**Minimum direct gap and effective electron mass of crystals of three elements, computed values**

For 11 crystals of three elements, the minimum direct gap and effective electron mass given here were obtained from rSCAN calculations carried out with VASP. The calculations start from structures that had already been relaxed with PBE. Unlike the other columns, the mean atomic mass is derived from the formula rather than calculated.

```
crystal,minimum direct gap (eV),mean atomic mass (u),electron mass (mₑ)
ScAl3O6 (Pm),3.74,22.19,0.64
RuTeSe (Pmn2_1),1.06,102.55,0.78
CsPbBr3 (cubic perovskite),2.14,115.96,0.24
Na2PbO2 (C2/c),2.29,57.04,0.77
SnSiO4 (F-43m),3.42,35.13,0.49
SnPbO3 (cubic perovskite),2.80,74.78,0.25
HfSnO4 (P2/c),3.87,60.20,0.44
In2SiO5 (Pnma),2.73,42.21,0.32
NbBiO4 (Cmmm),1.65,60.98,0.60
MgCd4O5 (R3m),0.32,55.39,0.10
Al3InP4 (P3m1),2.07,39.96,0.38
```

No evident connection between the effective electron mass and the mean atomic mass emerges from these data. Although the effective electron mass of RuTeSe (0.78 mₑ) is almost equal to that of Na2PbO2 (0.77 mₑ), their mean atomic masses differ markedly, at 102.55 u and 57.04 u. Among the entries, RuTeSe has the largest effective electron mass at 0.78 mₑ, while MgCd4O5 has the smallest, at 0.10 mₑ.